For 19 films with (100) faces, the surface energy and mean nearest-neighbour distance were obtained from PET-OMat-S calculations carried out in UPET 0.3.1, and the results are compiled below.

| crystal | crystal structure | film | surface energy (J/m²) | mean nearest-neighbour distance (Å) |
|---|---|---|---|---|
| BaNi2AsP(100) | I4mm | 4.0 Å | 0.604 | 2.39 |
| AlAgHg2S4(100) | I-42m | 11.5 Å | 0.274 | 2.35 |
| LiAuO(100) | I4/mmm | 9.2 Å | 1.660 | 1.99 |
| WMoSi2Ge2(100) | C2/m | 16.0 Å | 1.618 | 2.62 |
| TaVN(100) | P4/nmm | 7.7 Å | 2.758 | 2.06 |
| CeNi2As2(100) | I4/mmm | 4.0 Å | 0.891 | 2.41 |
| W2Mo(100) | C2/m | 9.5 Å | 3.510 | 2.66 |
| ZrPtGe2(100) | Pmn2_1 | 8.1 Å | 1.129 | 2.61 |
| Ti3Cr2N5(100) | C2/m | 12.8 Å | 2.245 | 1.99 |
| CoNiCuMo(100) | I-4m2 | 3.6 Å | 2.072 | 2.39 |
| LiNiP(100) | P4/nmm | 5.6 Å | 0.881 | 2.31 |
| NiSi(100) | Pnma | 10.3 Å | 1.969 | 2.29 |
| CoNiPt(100) | P4/nmm | 5.3 Å | 1.998 | 2.43 |
| Hf2AlNi2(100) | P4/mbm | 3.5 Å | 2.068 | 2.46 |
| Ru5Si3(100) | Pbam | 13.0 Å | 2.418 | 2.41 |
| FePd3(100) | Pmmn | 8.9 Å | 1.408 | 2.66 |
| NaPd3(100) | I4/mmm | 7.9 Å | 0.835 | 2.76 |
| TaRe(100) | Cmmm | 9.4 Å | 3.291 | 2.64 |
| FeNi(100) | C2/m | 16.4 Å | 2.046 | 2.46 |

For the crystals considered here, surface energy and mean nearest-neighbour distance vary largely independently of each other.